Maximum shift of a host atom and defect formation energy of hydrogen interstitials

Using MACE with MACE-MPA-0, we computed the maximum shift of a host atom and defect formation energy of 6 hydrogen interstitials. The table gives the values.

| crystal | crystal structure | defect | max. shift of a host atom (Å) | defect formation energy (eV) |
|---|---|---|---|---|
| Rb3NaMg4F12 | Im-3m | H interstitial, cell of 41 atoms | 0.8 | 2.8 |
| Ir | fcc | H interstitial, cell of 28 atoms | 0.0 | 0.8 |
| Cd | hcp | H interstitial, cell of 37 atoms | 0.3 | 0.7 |
| LiTaO3 | R3c | H interstitial, cell of 41 atoms | 0.9 | 0.6 |
| BeNi | P4/mmm | H interstitial, −0.8% biaxial strain in the (001) plane, cell of 33 atoms | 0.2 | 0.5 |
| In2O3 | Ia-3 | H interstitial, cell of 41 atoms | 0.3 | 0.0 |

Of the crystals in the table, the H interstitial in Rb3NaMg4F12 had the highest defect formation energy (2.8 eV) and the H interstitial in In2O3 the lowest defect formation energy (0.0 eV). No clear trend linked the defect formation energy to the maximum shift of a host atom in this set of crystals.